## Point defects in crystals that contain aluminium and their calculated maximum shift of a host atom and outward shift of the neighbours

The following table gives calculated values of maximum shift of a host atom and outward shift of the neighbours for 8 point defects in crystals that contain aluminium. The calculations were carried out in LAMMPS 22 Jul 2025 at the EAM level.

\begin{tabular}{lrrrr}
\hline
crystal & crystal structure & defect & max. shift of a host atom (Å) & mean outward shift of neighbours (Å) \\
\hline
AlNi & CsCl type & Al-on-Ni antisite, cell of 32 atoms & 0.088 & 0.09 \\
MgAl2 & P-3m1 & Mg vacancy, cell of 26 atoms & 0.106 & -0.04 \\
Al3Ag & P-1 & Al-on-Ag antisite, cell of 32 atoms & 0.012 & 0.00 \\
Al6Ag & C2/m & Ag-on-Al antisite (next to 2 Ag and 10 Al), cell of 28 atoms & 0.014 & 0.00 \\
Al7Cu & C2/m & Cu-on-Al antisite (site 2 of 4), cell of 24 atoms & 0.062 & -0.05 \\
AlCu & R-3m & Cu vacancy, cell of 31 atoms & 0.036 & -0.01 \\
Al5Co2Ni3 & Cmmm & Al-on-Ni antisite (site 1 of 2), cell of 40 atoms & 0.103 & 0.10 \\
Al3Cu2 & C2/m & Al-on-Cu antisite, cell of 35 atoms & 0.099 & 0.04 \\
\hline
\end{tabular}

The maximum shift of a host atom of the Mg vacancy in MgAl2, 0.106 Å, is the largest in the set, whereas that of the Al-on-Ag antisite in Al3Ag, 0.012 Å, is the smallest. In the present set, the outward shift of the neighbours varies without any clear dependence on the maximum shift of a host atom.